**Density of states near the Fermi level and maximum atomic spin moment in a set of point defects in crystals that contain silicon**

The following table covers 7 point defects in crystals that contain silicon. Their density of states near the Fermi level and maximum atomic spin moment are not measured values but results of PBEsol calculations that I carried out with Quantum ESPRESSO.

| crystal | crystal structure | defect | DOS within 0.4 eV of the Fermi level (states/eV per atom) | max. spin moment of an atom (μB) |
|---|---|---|---|---|
| WSiC2 | R3m | 14.3% Fe | 0.428 | 1.80 |
| Mn3Fe3Si2 | P-6m2 | 25% Ga | 1.048 | 1.60 |
| TiVSi4 | Amm2 | Mn-doped, cell of 36 atoms | 0.482 | 1.34 |
| Co3NiSi4 | P4/mmm | 8.33% Fe | 0.665 | 0.90 |
| Cr3Si | Fm-3m | Mo-doped, cell of 32 atoms | 0.949 | 0.72 |
| LaFeSi | P4/nmm | La-on-Fe antisite, cell of 24 atoms | 0.847 | 0.70 |
| Co3RuSi4 | R3 | 12.5% Al | 0.590 | 0.34 |

At 1.80 μB, the maximum atomic spin moment of WSiC2 with 14.3% Fe is the largest in the set. The smallest maximum atomic spin moment belongs to Co3RuSi4 with 12.5% Al, with 0.34 μB. No clear trend links the maximum atomic spin moments in the table to the densities of states near the Fermi level.